The 6 crystals of space group R-3c that contain oxygen in the following table were each treated with rSCAN in VASP, and the table shows the calculated minimum direct gap, lattice parameter c and density.

\begin{tabular}{lrrr}
\hline
crystal & minimum direct gap (eV) & c (Å) & density (g/cm³) \\
\hline
CdSiO3 & 3.284 & 12.412 & 6.8 \\
CdGeO3 & 1.751 & 12.920 & 7.5 \\
Al2O3 & 7.197 & 12.964 & 4.0 \\
MgCO3 & 6.302 & 14.845 & 3.1 \\
CaGeO3 & 3.393 & 16.085 & 3.7 \\
CaCO3 & 5.816 & 16.861 & 2.7 \\
\hline
\end{tabular}

As the density becomes higher, the lattice parameter c mostly becomes smaller, with some exceptions. Compare CdGeO3 with CdSiO3: CdGeO3 has the higher density (7.5 g/cm³ against 6.8 g/cm³) but the larger lattice parameter c (12.920 Å against 12.412 Å). The highest density here is that of CdGeO3, 7.5 g/cm³, and the lowest is found for CaCO3, 2.7 g/cm³.